Crystals of space group C2 that contain silicon: formation energy, volume per atom, band gap and density

Each of the 15 crystals of space group C2 that contain silicon in the table has its formation energy, volume per atom, band gap and density listed, as calculated with PBEsol in VASP.

```
crystal        formation energy (eV/atom)  volume per atom (Å³)  band gap (eV)  density (g/cm³)
HfWSi2Ge2                         -0.3173                 15.32           0.00             10.2
W2MoSi5Ge                         -0.3645                 13.55           0.00              9.2
ZrWSi2Ge2                         -0.3510                 15.50           0.00              8.5
TiWSi2Ge2                         -0.3546                 14.39           0.00              8.3
Zr2HfTiSi4Ge4                     -0.5904                 16.26           0.00              6.9
Hf3Si3As8                         -0.2412                 21.47           0.00              6.7
HfTi3Si4Ge4                       -0.5632                 15.14           0.00              6.6
CrCdSi                             0.1984                 16.44           0.00              6.5
Zr3HfSi6Ge2                       -0.6376                 16.45           0.00              6.4
NiSi                              -0.3694                 11.19           0.00              6.4
V4Si7Ge                           -0.5136                 12.68           0.00              5.2
Si5Sn7                             0.1186                 27.97           0.15              4.8
Si2SnS6                           -0.4795                 22.91           1.45              3.0
SiSnS4                            -0.4065                 26.65           1.63              2.9
Si2GeS6                           -0.4608                 21.52           1.77              2.8
```

The density ranges from 2.8 g/cm³ for Si2GeS6 up to 10.2 g/cm³ for HfWSi2Ge2. The density and the band gap tend to move in opposite directions: a higher density usually comes with a smaller band gap. Band gaps calculated with PBEsol are usually smaller than measured ones.